Oxygen vacancies: defect formation energy, maximum shift of a host atom and outward shift of the neighbours

This table holds defect formation energy, maximum shift of a host atom and outward shift of the neighbours for 14 oxygen vacancies. The calculations used SevenNet-l3i5 as implemented in SevenNet.

\begin{tabular}{lrrrrr}
\hline
crystal & crystal structure & defect & defect formation energy (eV) & max. shift of a host atom (Å) & mean outward shift of neighbours (Å) \\
\hline
B3BiO6 & C2 & O vacancy (site 1 of 3), cell of 29 atoms & 5.84 & 0.366 & -0.297 \\
SnSiO4 & Cmmm & O vacancy (4-fold site), cell of 23 atoms & 3.20 & 0.812 & -0.223 \\
SiO2 & C2 & O vacancy (site 8 of 8), cell of 23 atoms & 5.73 & 0.270 & -0.149 \\
InGaZnO4 & R3m & O vacancy (next to 1 Ga and 3 Zn), cell of 27 atoms & 4.38 & 0.257 & -0.114 \\
ZrHf3O8 & Amm2 & O vacancy (site 1 of 6), cell of 23 atoms & 6.06 & 0.100 & -0.082 \\
MgGa4CdO8 & F-43m & O vacancy (next to 3 Ga and 1 Mg), cell of 27 atoms & 5.94 & 0.170 & -0.049 \\
BaSb2O6 & P-31m & O vacancy, cell of 26 atoms & 4.03 & 0.130 & -0.046 \\
ScAlMgO4 & R3m & O vacancy (next to 1 Mg and 3 Sc), cell of 27 atoms & 7.32 & 0.267 & -0.034 \\
CdO & rock salt & O vacancy, cell of 31 atoms & 2.87 & 0.022 & -0.022 \\
Zn4S3O & P-43m & O vacancy, cell of 31 atoms & 4.41 & 0.844 & -0.013 \\
ZrO2 & P2\_1/c & O vacancy (4-fold site), cell of 23 atoms & 6.43 & 0.069 & 0.000 \\
MgGaInO4 & R3m & O vacancy (next to 3 In and 1 Mg), cell of 27 atoms & 4.96 & 0.178 & 0.017 \\
PbTiO3 & P4mm & O vacancy (2-fold site), +0.5\% biaxial strain in the (001) plane, cell of 29 atoms & 4.92 & 0.216 & 0.148 \\
K2TaNbO6 & Pm & O vacancy (site 3 of 5), cell of 29 atoms & 4.88 & 0.317 & 0.315 \\
\hline
\end{tabular}

Of all crystals here, the O vacancy in K2TaNbO6 has the largest outward shift of the neighbours (0.315 Å) and the O vacancy in B3BiO6 the smallest outward shift of the neighbours (−0.297 Å). We see no clear link between the maximum shift of a host atom and the outward shift of the neighbours here.

We treat the defects as neutral. Atoms are exchanged with the pure elements.